**Table of band gaps: crystals of space group I-4m2**

Listed here are the band gaps of 13 crystals of space group I-4m2, as obtained from GLLB-SC calculations run in GPAW 26.7.0. All structures come from a preceding relaxation carried out with PBEsol. The mean atomic mass is given by the formula of each crystal and was not computed.

```
crystal,band gap (eV),mean atomic mass (u)
AlB2Sb3,0.4,69.0
Sc2TeSe2,1.0,75.1
Al2GaSb3,1.3,81.5
Al2GaAs3,2.2,58.1
MgCd2Se3,2.4,81.0
Zn2CdSeS2,2.5,64.4
AlGa2P3,2.7,43.2
Al2GaP3,2.7,36.1
MgCd2SeS2,2.8,65.4
GeSnO4,3.3,42.6
YV2BiO8,4.0,44.0
Al2GaN3,5.1,27.6
ZrSnO4,5.9,45.7
```

If one sorts the crystals by mean atomic mass, the band gap mostly moves the other way: a higher mean atomic mass tends to come with a smaller band gap. Compare ZrSnO4 with Al2GaP3. The mean atomic mass of ZrSnO4 is higher (45.7 u against 36.1 u), while its band gap is larger (5.9 eV against 2.7 eV), contrary to the tendency. Going down a group in the series Al2GaN3 5.1 eV, Al2GaP3 2.7 eV, Al2GaAs3 2.2 eV, Al2GaSb3 1.3 eV, the band gap decreases at every step.